Density, mean nearest-neighbour distance and formation energy of crystals that contain tantalum

We calculated the density, mean nearest-neighbour distance and formation energy of 9 crystals that contain tantalum with PBEsol in GPAW. The table gives the values.

```
crystal     structure  density (g/cm³)  mean nearest-neighbour distance (Å)  formation energy (eV/atom)
TaAlW5Mo          R3m             16.1                                2.702                       0.022
Zr2TiTaSi4       Pmm2              6.7                                2.661                      -0.557
Cs2NaTaS4        Fddd              3.6                                2.646                      -1.241
SrLi2Ta2S7     I4/mmm              4.8                                2.469                      -1.166
Ta2W4C5N           Cm             15.4                                2.184                      -0.358
TiTa2VC4         Pmmm             10.3                                2.165                      -0.692
TaWC2             P-6             14.2                                2.108                      -0.024
NaLiTa2O6          R3              7.1                                1.993                      -2.690
Ta2NbSbO10         Pm              5.3                                1.869                      -2.325
```

TaAlW5Mo gave the highest formation energy of all the crystals listed (0.022 eV/atom), and NaLiTa2O6 gave the lowest formation energy (-2.690 eV/atom). Crystals with a higher formation energy mostly had a higher density as well. The tendency did not hold for SrLi2Ta2S7 and NaLiTa2O6. Although the formation energy of SrLi2Ta2S7 was higher (-1.166 eV/atom, compared with -2.690 eV/atom), its density came out lower (4.8 g/cm³, compared with 7.1 g/cm³).